## Results for crystals of 5 elements: density and longitudinal speed of sound

The table below lists the density and longitudinal speed of sound of 9 crystals of 5 elements. All values were calculated with PBEsol in the unnamed code. Calculations of this kind do not show whether all of these crystals can be made. Some of them exist only on paper.

```
crystal              density (g/cm³)  longitudinal speed of sound (km/s)
CdAu2PbTeS3 (Cm)                 7.4                               3.092
SrAl3Ge3Pb2H3 (R3)               6.0                               3.471
Pb2BiSb3S6O6 (P1)                6.2                               3.939
CaMgAlAgS4 (I-4)                 2.9                               5.020
Y4Cu4SeS3O4 (I4mm)               5.9                               5.165
ZnAlGaSiAs4 (I-4)                4.6                               5.300
Mg2Zn2SiGeS8 (C2/m)              3.4                               5.748
YScAlGaN4 (Cm)                   5.2                               6.067
BaScAlB2O7 (R3)                  3.0                               6.100
```

- Among these crystals, CdAu2PbTeS3 reaches the highest density. The crystal with the lowest density is CaMgAlAgS4.
- On the whole, the crystals with the higher density are those with the lower longitudinal speed of sound.
- The tendency does not hold for YScAlGaN4 and CaMgAlAgS4. Although the density is higher for YScAlGaN4, at 5.2 g/cm³ compared with 2.9 g/cm³, its longitudinal speed of sound of 6.067 km/s is higher than the 5.020 km/s of CaMgAlAgS4.
- The 3 crystals that contain lead have a mean density of 6.5 g/cm³. The others average 4.2 g/cm³.